## Table of density and volume per atom for crystals that contain iron

The values below are density and volume per atom of 12 crystals that contain iron, computed with SevenNet-l3i5 as implemented in SevenNet 0.13.0. The mean atomic mass requires no calculation beyond the formula itself.

```
crystal             mean atomic mass (u)  density (g/cm³)  volume per atom (Å³)
FeCoAuPd (Pmmm)                      105             12.2                 14.24
TaFePb2O6 (P4/mmm)                    75              9.4                 13.23
Fe3Pd (Fm-3m)                         68              8.9                 12.83
AlFeBi2O6 (P4/mmm)                    60              8.7                 11.39
HfFeNiSi2 (Cccm)                      70              8.5                 13.65
FeCoNi (P2/m)                         58              8.5                 11.34
FeNi (C2/m)                           57              8.3                 11.46
Fe2As (P4/nmm)                        62              8.1                 12.81
BiFeO3 (R3c)                          63              8.0                 12.94
LiFe6Ge4 (R-3m)                       58              7.4                 12.97
AlFeCo2 (Heusler)                     50              7.2                 11.60
AlFe4GeO8 (F-43m)                     32              4.9                 10.83
```

The volume per atom ranges from 10.83 Å³ for AlFe4GeO8 to 14.24 Å³ for FeCoAuPd. In this table, mean atomic mass and volume per atom tend to rise together. FeCoNi has a higher mean atomic mass than AlFeCo2 (58 u against 50 u), yet its volume per atom is smaller: 11.34 Å³ against 11.60 Å³.